The values in this table are calculated Young's modulus, elastic constant C44, elastic constant C11 and minimum optical phonon frequency for 15 crystals that contain phosphorus, obtained with PBEsol as implemented in the unnamed plane-wave code.

| crystal | Young's modulus (GPa) | C44 (GPa) | C11 (GPa) | min. optical phonon at Γ (cm⁻¹) |
|---|---|---|---|---|
| RbPF6 (R-3) | 17.3 | 5.05 | 22 | 27 |
| Li4PH (I4_1/a) | 36.6 | 22.75 | 42 | 99 |
| BaSrPCl (P4/mmm) | 58.5 | 14.42 | 68 | 32 |
| In2SbP (R3m) | 61.7 | 21.20 | 86 | 39 |
| Al2BiP (P3m1) | 68.8 | 24.53 | 92 | 25 |
| In5AsP4 (I-4) | 80.4 | 41.55 | 99 | 67 |
| Li2AuP (P6_3/mmc) | 83.9 | 23.14 | 156 | 29 |
| GaIn6P7 (R3m) | 87.1 | 29.79 | 119 | 31 |
| Al2SbP (R3m) | 89.9 | 30.68 | 118 | 70 |
| In6AsPN4 (P3m1) | 98.0 | 29.07 | 148 | 29 |
| CaLiP (P-62m) | 102.5 | 51.63 | 97 | 150 |
| In6PN5 (P3m1) | 110.6 | 34.31 | 176 | 33 |
| InB2SbP2 (P3m1) | 119.3 | 47.02 | 136 | 59 |
| AlB2AsP2 (P3m1) | 132.7 | 31.41 | 177 | 75 |
| Al2In4PN5 (P3m1) | 139.7 | 42.78 | 199 | 39 |

The elastic constant C11 is highest for Al2In4PN5 (199 GPa) and lowest for RbPF6 (22 GPa). Where the Young's modulus is higher, the elastic constant C11 is mostly higher too. CaLiP and Li2AuP go against this tendency. The Young's modulus of CaLiP is higher (102.5 GPa against 83.9 GPa), yet its elastic constant C11 is lower: 97 GPa against 156 GPa.